Using VASP 6.6.1 at the PBEsol level, the minimum direct gap, effective electron mass and mean nearest-neighbour distance were computed for 10 crystals that contain germanium, and the table below reports them. The mean atomic mass listed here is derived from the formula, not computed by the workflow.

\begin{tabular}{lrrrrr}
\hline
crystal & structure & minimum direct gap (eV) & mean atomic mass (u) & electron mass (mₑ) & mean nearest-neighbour distance (Å) \\
\hline
Rb2GeSe3 & C2/m & 1.530 & 80.08 & 0.936 & 2.697 \\
LiTlGeF6 & F-43m & 4.669 & 44.22 & 1.869 & 1.977 \\
Hf2SiGe3N8 & Cm & 1.249 & 51.07 & 0.193 & 1.935 \\
ZrGe3O8 & C222 & 2.590 & 36.43 & 0.395 & 1.911 \\
MgAl2GeN4 & I-4 & 2.995 & 25.87 & 0.273 & 1.909 \\
Hf3Ge3N8 & C2 & 1.678 & 61.82 & 0.606 & 1.888 \\
SiGe2SnO8 & Cmm2 & 1.723 & 35.00 & 0.251 & 1.852 \\
Zn4Si3GeN8 & P1 & 3.109 & 33.15 & 0.297 & 1.823 \\
Ge2CO6 & C2 & 3.760 & 28.14 & 0.516 & 1.548 \\
GeCO4 & Cc & 4.474 & 24.77 & 0.645 & 1.448 \\
\hline
\end{tabular}

As a broad tendency, the crystals with a larger mean nearest-neighbour distance are also the ones with a higher mean atomic mass, though not in every case. The comparison between LiTlGeF6 and Hf3Ge3N8 departs from this pattern, since LiTlGeF6 has the larger mean nearest-neighbour distance, 1.977 Å against 1.888 Å, while its mean atomic mass is lower, 44.22 u against 61.82 u. The crystals MgAl2GeN4 and Hf3Ge3N8 have nearly the same mean nearest-neighbour distance (1.909 Å and 1.888 Å) but clearly different values of mean atomic mass, 25.87 u and 61.82 u respectively. It should be kept in mind that these results do not show whether the crystals can all be made, as some are purely theoretical.